The longitudinal speed of sound, Debye temperature and Poisson's ratio of 15 crystals of three elements were computed with the unnamed plane-wave code, using PBEsol, and are shown in the following table.

```
crystal   structure  longitudinal speed of sound (km/s)  elastic Debye temperature (K)  Poisson's ratio
Co2SnPb3       Fmm2                               3.513                            228           0.3097
InAlSb2        P3m1                               3.984                            229           0.2854
Th3ScAs4      Pm-3m                               4.454                            274           0.2908
HfTiC           R3m                               5.240                            407           0.2588
CdNi3N        Pm-3m                               5.861                            436           0.3380
GaInO3          R3c                               6.287                            491           0.3123
Nb2AsP         Imm2                               6.704                            497           0.2612
ThAl4C4        I4/m                               7.315                            608           0.2439
ScNbO4         P2/c                               7.346                            543           0.3340
K3W4O12       Im-3m                               7.437                            612           0.2523
Zr2RuN3       P-3m1                               7.925                            675           0.2587
TiNbAl6        Cmmm                               8.019                            661           0.1740
ZrTiC2     I4_1/amd                               8.904                            782           0.2189
ZrSi3O8        Cmmm                               9.976                            908           0.2548
Sc3AlN4      P4/mmm                              10.125                            935           0.1927
```

The highest Poisson's ratio in the table belongs to CdNi3N, at 0.3380. The lowest belongs to TiNbAl6, at 0.1740. On the whole, a higher Poisson's ratio goes together with a lower Debye temperature in this table. Compare ScNbO4 with InAlSb2. The Poisson's ratio of ScNbO4 is higher (0.3340 against 0.2854), while its Debye temperature is higher (543 K against 229 K), contrary to the tendency.